Density of states near the Fermi level, lattice parameter a and formation energy of crystals with the half-Heusler structure

Below are 8 crystals with the half-Heusler structure. For each one the density of states near the Fermi level, lattice parameter a and formation energy were calculated with PBEsol, using VASP 6.6.1.

```
crystal  DOS within 0.2 eV of the Fermi level (states/eV per atom)  a (Å)  formation energy (eV/atom)
InAuBi                                                       0.601   6.78                      −0.076
MgInGe                                                       0.605   6.59                       0.003
CaCuBi                                                       0.074   6.58                      −0.496
CdPtPb                                                       0.380   6.51                      −0.200
LiTlGe                                                       0.125   6.43                      −0.102
MgAuSn                                                       0.339   6.42                      −0.481
RuWSi                                                        0.135   5.77                      −0.170
FeNiSb                                                       1.884   5.76                       0.039
```

Of all the crystals, FeNiSb has the highest formation energy. It is 0.039 eV/atom. At the other end stands CaCuBi, with −0.496 eV/atom. There is a trend. A higher formation energy tends to go with a higher density of states near the Fermi level. Not every pair follows the trend. Take LiTlGe and CdPtPb, with a formation energy of −0.102 eV/atom and −0.200 eV/atom. The density of states near the Fermi level values are 0.125 states/eV per atom and 0.380 states/eV per atom. So the density of states near the Fermi level of LiTlGe is lower, against the trend.